## Degrees of spin polarisation near the Fermi level of crystals of three elements

Calculations with PW91, run in FLEUR, supplied the degrees of spin polarisation near the Fermi level of the 17 crystals of three elements collected in the table below. All values refer to crystal structures that were relaxed beforehand with PBE. The mean atomic mass listed in the table is not a result of the calculations. It follows directly from the chemical formula.

```
crystal                    mean atomic mass (u)  degree of spin polarisation (%)
CoIrMo6 (Pm-3)                              103                            10.77
CaRuO3 (cubic perovskite)                    38                             6.74
Co3Rh2Ru (P3m1)                              81                            12.14
TiNbO4 (I-4m2)                               34                            71.79
FeCoPt2 (Cmmm)                              126                            57.92
BiFeO3 (cubic perovskite)                    63                            58.74
BaVO3 (cubic perovskite)                     47                            19.28
LaCoO3 (cubic perovskite)                    49                            79.21
TiFeO3 (Cmcm)                                30                            99.68
AlCoNi (half-Heusler)                        48                            65.56
TiAl3Co4 (Im-3m)                             46                            42.75
Co5Si3Ge2 (P4/mmm)                           52                            26.28
RuBiO3 (cubic perovskite)                    72                            45.17
BaRuO3 (cubic perovskite)                    57                             4.42
Co2Ni3Cu2 (R3m)                              60                            65.48
Mn2Ni2N (Cmmm)                               48                            26.54
MnGaCo2 (Heusler)                            61                            69.81
```

The mean atomic mass and the degree of spin polarisation near the Fermi level show no clear connection in this table. At one end of the range stands TiFeO3, whose degree of spin polarisation near the Fermi level of 99.68 % is the highest here. At the other end is BaRuO3, with 4.42 %. A mean degree of spin polarisation near the Fermi level of 17.12 % for the 4 crystals that contain ruthenium stands against 53.37 % for all the others.